The table covers 10 crystals of two elements. Their densities of states near the Fermi level were not measured but calculated, using PBE as implemented in FLEUR. The crystal structures had been relaxed with PBEsol before these calculations. The mean atomic mass was worked out from the formula and was not part of the computed results.

| crystal | structure | mean atomic mass (u) | DOS within 0.2 eV of the Fermi level (states/eV per atom) |
|---|---|---|---|
| MoP2 | C2/m | 53 | 0.2 |
| TiZn3 | Fm-3m | 61 | 0.5 |
| Ti3Sn | Cmcm | 66 | 0.9 |
| Ti2Mo3 | C2/m | 77 | 1.0 |
| Cu5Pt | C2/m | 85 | 0.3 |
| MgAg3 | Cu3Au type | 87 | 0.3 |
| LiHg | CsCl type | 104 | 0.3 |
| Ru3Sb | Cu3Au type | 106 | 1.7 |
| W2Mo | CdI2 type | 155 | 0.5 |
| InAu3 | Pmmn | 176 | 0.3 |

Of all entries, Ru3Sb had the highest density of states near the Fermi level, at 1.7 states/eV per atom, and MoP2 the lowest, at 0.2 states/eV per atom. The density of states near the Fermi level and the mean atomic mass showed no clear relation in this table.